# Computed densities, crystals that contain gallium

Given: the densities of 12 crystals that contain gallium, as calculated with PBE in VASP. The formula alone fixes the mean atomic mass, so it is not a result of the calculations. Densities from PBE are usually slightly too low, since its volumes are usually slightly larger than measured.

\begin{tabular}{lrrr}
\hline
crystal & structure & density (g/cm³) & mean atomic mass (u) \\
\hline
GaP & Pmmm & 3.894 & 50.35 \\
Al5GaAs6 & C2 & 3.836 & 54.51 \\
Ga3Se2 & P-3m1 & 4.924 & 73.42 \\
GaSe5 & P6/mmm & 3.077 & 77.43 \\
Ga4PN3 & Amm2 & 5.255 & 43.99 \\
GaAs & wurtzite & 5.054 & 72.32 \\
Ga4As3N & Pm-3m & 6.151 & 64.71 \\
Sr3ZnGa2 & P6/mmm & 3.087 & 77.95 \\
GaSeF & P4/mmm & 4.217 & 55.90 \\
GaO3 & P-3m1 & 4.459 & 29.43 \\
GaInPdSe2 & P3m1 & 5.876 & 89.78 \\
Ga2InN3 & P-3m1 & 7.572 & 49.38 \\
\hline
\end{tabular}

Ga2InN3 has the highest density in the table, 7.572 g/cm³. GaSe5 has the lowest density, 3.077 g/cm³. In this table, mean atomic mass and density show no clear relation. The mean density is 6.326 g/cm³ among the 3 crystals that contain nitrogen and 4.269 g/cm³ among the rest.